The maximum atomic spin moment and density of states near the Fermi level reported here for 10 crystals that contain manganese are calculated values. I obtained them with RPBE, as implemented in Quantum ESPRESSO 7.5, and list them in the table. Before these calculations, I had relaxed all structures with PBE. The mean atomic mass follows from the formula and does not depend on the calculations.

| crystal | structure | max. spin moment of an atom (μB) | DOS within 0.2 eV of the Fermi level (states/eV per atom) | mean atomic mass (u) |
|---|---|---|---|---|
| Mn2Co3Ni3 | P-4m2 | 2.9 | 1.37 | 58 |
| Mn2NCl | P3m1 | 2.8 | 0.75 | 40 |
| MnFe3CoPd3 | Pmm2 | 3.7 | 0.86 | 75 |
| MnNiP | P-62m | 2.5 | 0.67 | 48 |
| MnNi3 | Cu3Au type | 3.2 | 0.93 | 58 |
| MnAgP | P-62m | 4.0 | 0.72 | 65 |
| Mn2ZnAg | P4/mmm | 3.5 | 0.87 | 71 |
| MnCoPd3Pt3 | Pmm2 | 3.9 | 1.08 | 127 |
| Mn2Co3Pt3 | P-4m2 | 3.4 | 1.29 | 109 |
| Mn2ZnAu | P4/mmm | 3.7 | 0.57 | 93 |

The maximum atomic spin moment ranges from 2.5 μB for MnNiP to 4.0 μB for MnAgP. I observe a general tendency for the maximum atomic spin moment to be larger in crystals whose mean atomic mass is higher, with some exceptions. This does not hold for Mn2Co3Pt3 and MnAgP. Although Mn2Co3Pt3 has the higher mean atomic mass (109 u against 65 u), its maximum atomic spin moment (3.4 μB) is smaller than that of MnAgP (4.0 μB).